**A comparison of volume per atom, bulk modulus and Young's modulus for crystals that contain silver**

For this report, the volume per atom, bulk modulus and Young's modulus of 6 crystals that contain silver were calculated with PBE using SIESTA, and the results are collected in the following table.

```
crystal	structure	volume per atom (Å³)	bulk modulus (GPa)	Young's modulus (GPa)
InAg2Sn	Cmmm	21.8	64.5	17.16
Li2Cu2AgCl5	C2/m	21.7	18.1	17.29
NaLi2AgSe2	P-4m2	22.0	33.8	35.23
Mg3ScAg4	Im-3m	19.2	69.0	73.43
AgPt	P4/mmm	16.6	145.5	75.33
MgAg	CsCl type	18.6	64.9	80.41
```

The Young's modulus and the volume per atom appear to be inversely linked, since a higher Young's modulus generally comes with a smaller volume per atom in this set. NaLi2AgSe2 does not follow this trend, however: its Young's modulus is higher than that of InAg2Sn (35.23 GPa against 17.16 GPa), yet its volume per atom, 22.0 Å³, is larger than the 21.8 Å³ of InAg2Sn. The two ends of the range of volume per atom are NaLi2AgSe2, with the largest volume per atom of 22.0 Å³, and AgPt, with the smallest volume per atom of 16.6 Å³.